The table below lists the mean nearest-neighbour distance, band gap and density of 12 crystals of three elements, as calculated with AM05 in SIESTA.

```
crystal   structure  mean nearest-neighbour distance (Å)  band gap (eV)  density (g/cm³)
Ge2CO6         C222                                 1.56          3.073            3.549
TiSnO4        I-4m2                                 1.99          2.324            4.908
ZrHfO4        I-4m2                                 2.06          3.946            6.553
TaNb3N4          C2                                 2.20          0.357           10.034
YGaN2          R-3m                                 2.26          1.444            6.507
Ga2InP3        Imm2                                 2.40          1.296            4.338
TiTa2Co9       Cmmm                                 2.50          0.000           11.530
Co2CuSn     Heusler                                 2.54          0.000            9.845
Ni2CuSn     Heusler                                 2.56          0.000            9.659
InCu2Au       P-3m1                                 2.69          0.000           11.517
Ti2AlMo     Heusler                                 2.73          0.000            5.827
Rb2NiTe2       Immm                                 2.98          0.164            4.799
```

The table may be divided into the 3 crystals that contain oxygen and the others. The mean band gap is 3.114 eV in the first group and 0.362 eV in the second. Crystals with a larger band gap are generally found to have a smaller mean nearest-neighbour distance, although the trend is not followed in every case. Exceptions do occur. For Rb2NiTe2, a band gap of 0.164 eV is found together with a mean nearest-neighbour distance of 2.98 Å, and for TiTa2Co9, a band gap of 0.000 eV together with a mean nearest-neighbour distance of 2.50 Å. Thus Rb2NiTe2 has the larger band gap, but its mean nearest-neighbour distance is larger.